# Crystals of space group P6_3/mmc: minimum direct gap, density and mean nearest-neighbour distance

For 11 crystals of space group P6_3/mmc, the minimum direct gap, density and mean nearest-neighbour distance were calculated with PBEsol+D3(BJ). The calculations were run in GPAW 26.7.0, and the results are collected in the table. Unlike the other columns, the mean atomic mass follows directly from the formula.

| crystal | mean atomic mass (u) | minimum direct gap (eV) | density (g/cm³) | mean nearest-neighbour distance (Å) |
|---|---|---|---|---|
| Li2S | 15.31 | 3.497 | 1.72 | 2.27 |
| Li3N | 8.71 | 2.128 | 1.78 | 2.02 |
| LiO | 11.47 | 2.277 | 2.40 | 1.78 |
| MgS2 | 29.48 | 0.951 | 2.49 | 2.24 |
| LiAlO2 | 16.48 | 3.858 | 2.80 | 1.81 |
| GaS | 50.89 | 1.651 | 4.10 | 2.33 |
| GeC | 42.32 | 1.025 | 4.15 | 1.86 |
| AlCuO2 | 30.63 | 2.480 | 5.18 | 1.87 |
| GaCuO2 | 41.32 | 1.608 | 6.26 | 1.88 |
| AlAgO2 | 41.71 | 2.686 | 6.41 | 1.95 |
| AlAuO2 | 63.99 | 1.720 | 9.65 | 1.96 |

The largest mean nearest-neighbour distance in the table is found for GaS (2.33 Å), the smallest for LiO (1.78 Å). The minimum direct gap cannot be told from the mean nearest-neighbour distance here, since no clear relation between the two is found. Down the group, the mean nearest-neighbour distance is found to increase at each step (AlCuO2 1.87 Å, AlAgO2 1.95 Å, AlAuO2 1.96 Å).